Calculated minimum optical phonon frequency and density of states near the Fermi level of crystals that contain indium

Calculations with HSE06 in the unnamed code give the minimum optical phonon frequency and density of states near the Fermi level of the 7 crystals that contain indium shown in the table.

| crystal | structure | min. optical phonon at Γ (cm⁻¹) | DOS within 0.2 eV of the Fermi level (states/eV per atom) |
|---|---|---|---|
| InSn | NiAs type | 71 | 0.4 |
| InPd5 | P-62m | 81 | 0.4 |
| Y3InN | Pm-3m | 115 | 0.4 |
| Er3InN | Pm-3m | 109 | 0.3 |
| Sc3InN | Pm-3m | 156 | 0.4 |
| InAg5 | P-62m | 65 | 0.2 |
| InNi3N | Pm-3m | 153 | 0.2 |

Density of states near the Fermi level and minimum optical phonon frequency are not clearly related in these crystals.